## Data brief: ionisation energy, surface energy and band gap of films that contain fluorine

This brief records the ionisation energy, surface energy and band gap calculated for 7 films that contain fluorine. All values came from PBEsol calculations run in Quantum ESPRESSO.

```
crystal          crystal structure    film  ionisation energy (eV)  surface energy (J/m²)  band gap (eV)
BiF3(010)                     Pnma   7.2 Å                   8.396                  0.367           4.47
KF(110)                  rock salt   5.6 Å                   5.480                  0.448           4.50
Cs2NiF6(110)                 Fm-3m  12.5 Å                   7.376                  0.162           1.48
CsRbTiF6(11-20)               P3m1  12.1 Å                   7.794                  0.255           4.53
NaMgF3(001)                   Pnma  10.7 Å                   7.978                  0.673           5.87
LiAgF2(11-20)             P6_3/mmc   5.9 Å                   6.224                  0.523           1.82
SrGeF6(110)                  Fm-3m   8.9 Å                   7.770                  0.554           4.55
```

Across the table, the band gap ranged from 1.48 eV for Cs2NiF6(110) to 5.87 eV for NaMgF3(001). Crystals with a larger band gap mostly had a higher surface energy as well. An exception appeared between CsRbTiF6(11-20) and LiAgF2(11-20). The band gap was 4.53 eV for CsRbTiF6(11-20) and 1.82 eV for LiAgF2(11-20), but the surface energy was 0.255 J/m² and 0.523 J/m², so the surface energy of CsRbTiF6(11-20) was lower.